Crystals of two elements: formation energy, shear modulus and lattice thermal conductivity at 300 K

This log entry collects the formation energy, shear modulus and lattice thermal conductivity at 300 K of 13 crystals of two elements, calculated at the rev-vdW-DF2 level in VASP.

```
crystal            formation energy (eV/atom)  shear modulus (GPa)  lattice thermal conductivity at 300 K (W/(m K))
BN (zinc blende)                       -1.373                386.0                                            834.1
BN (wurtzite)                          -1.354                385.7                                            661.7
BN (P6_3/mmc)                          -1.365                 92.9                                            226.4
PdO2 (CdI2 type)                       -0.523                 46.4                                            186.5
WS2 (P6_3/mmc)                         -0.969                 43.6                                            125.3
MoS2 (P6_3/mmc)                        -1.039                 40.5                                             59.8
MoTe2 (P6_3/mmc)                       -0.256                 30.8                                             15.9
HfS2 (CdI2 type)                       -1.730                 27.5                                             12.4
ZrS2 (CdI2 type)                       -1.711                 26.1                                             12.1
AsP5 (Cm)                               0.032                 26.0                                             14.1
SbP5 (Cm)                               0.072                 24.2                                              8.0
SnSe2 (CdI2 type)                      -0.341                 18.1                                              4.9
InSe (R3m)                             -0.483                 14.3                                              6.7
```

BN (zinc blende) has the highest lattice thermal conductivity at 300 K of the set, 834.1 W/(m K), while the lowest lattice thermal conductivity at 300 K is that of SnSe2, 4.9 W/(m K). On the whole, lattice thermal conductivity at 300 K and shear modulus rise together. Where the lattice thermal conductivity at 300 K is higher, the shear modulus is mostly higher too.

Not every pair follows the tendency. The lattice thermal conductivity at 300 K of AsP5 is higher than that of HfS2 (14.1 W/(m K) versus 12.4 W/(m K)), while its shear modulus of 26.0 GPa is lower than the 27.5 GPa of HfS2. Among the 3 crystals that contain boron, the mean lattice thermal conductivity at 300 K comes to 574.1 W/(m K), while the others have a mean of 44.6 W/(m K).